Table of net spin moments per atom for crystals that contain silver

For 8 crystals that contain silver, the net spin moments per atom given below were calculated with r2SCAN using the unnamed plane-wave code. The crystal structures were relaxed beforehand with PBEsol. The mean atomic mass follows directly from the composition and is not a result of the calculations.

| crystal | structure | net moment per atom (μB) | mean atomic mass (u) |
|---|---|---|---|
| Ag4Ru | I4/m | 0.0 | 106.5 |
| Mn3AgN | P-4m2 | 0.0 | 57.3 |
| CoCu4Ag2Rh | P4/nmm | 0.2 | 79.0 |
| NiAg | I4_1/amd | 0.3 | 83.3 |
| Cr4InAgSe8 | F-43m | 0.9 | 75.9 |
| CoAg | WC type | 0.9 | 83.4 |
| Fe3Ag3Sb2 | P4mm | 1.0 | 91.8 |
| Co9CuAg2 | Pm | 1.4 | 67.5 |

The mean atomic mass of NiAg (83.3 u) is close to that of CoAg (83.4 u), while the net spin moment per atom is 0.3 μB and 0.9 μB respectively. Mean atomic mass and net spin moment per atom are not clearly related in these crystals.